## Maximum atomic spin moment and maximum gap near the Fermi level of point defects in crystals that contain oxygen

In this exercise we look at 7 point defects in crystals that contain oxygen. Their maximum atomic spin moment and maximum gap near the Fermi level were calculated with PBEsol+D3(BJ), using SIESTA 5.4.2, and are listed in the table. The crystal structures were relaxed beforehand with PBE, a different method from the one used for these values.

| crystal | crystal structure | defect | max. spin moment of an atom (μB) | max. gap near the Fermi level (eV) |
|---|---|---|---|---|
| SiO2 | C2 | Ga-doped, cell of 24 atoms | 0.2 | 5.482 |
| Al2O3 | C2/m | Al vacancy (6-fold site), cell of 29 atoms | 0.5 | 4.456 |
| RbClO3 | R3m | Cl vacancy, cell of 34 atoms | 0.4 | 2.671 |
| AlGaO3 | C2/m | 8.33% N | 0.6 | 2.123 |
| MgZn3O4 | Pm | Mg vacancy, cell of 31 atoms | 0.3 | 1.438 |
| SnO2 | P4_2/mnm | Sn vacancy, cell of 23 atoms | 0.6 | 0.653 |
| GeSnO4 | Cmmm | N-doped, cell of 24 atoms | 0.7 | 0.406 |

A larger maximum atomic spin moment mostly goes with a smaller maximum gap near the Fermi level in this table. Compare the Al vacancy in Al2O3 with the Mg vacancy in MgZn3O4. The maximum atomic spin moment of the Al vacancy in Al2O3 is larger (0.5 μB against 0.3 μB), while its maximum gap near the Fermi level is larger (4.456 eV against 1.438 eV).